### Young's modulus and lattice parameter a for a set of crystals of space group R3 that contain antimony

The table lists the Young's modulus and lattice parameter a of 8 crystals of space group R3 that contain antimony, calculated with SevenNet-0 in SevenNet 0.13.0.

\begin{tabular}{lrr}
\hline
crystal & Young's modulus (GPa) & a (Å) \\
\hline
KNaSb2O6 & 65 & 5.441 \\
NaTa2Ag3Sb2O12 & 190 & 5.569 \\
Li2TaSbO6 & 218 & 5.200 \\
In3SbO6 & 112 & 5.698 \\
ScAl2SbO6 & 193 & 5.248 \\
ScFeBiSbO6 & 77 & 5.727 \\
Ga5InSb6 & 39 & 7.696 \\
Na3Ta2AgSb2O12 & 195 & 5.543 \\
\hline
\end{tabular}

The Young's modulus ranges from 39 GPa for Ga5InSb6 to 218 GPa for Li2TaSbO6. Lattice parameter a and Young's modulus tend to move in opposite directions, a larger lattice parameter a mostly paired with a lower Young's modulus. One exception is NaTa2Ag3Sb2O12. Its lattice parameter a is larger than that of KNaSb2O6, 5.569 Å against 5.441 Å, but its Young's modulus is higher, 190 GPa against 65 GPa.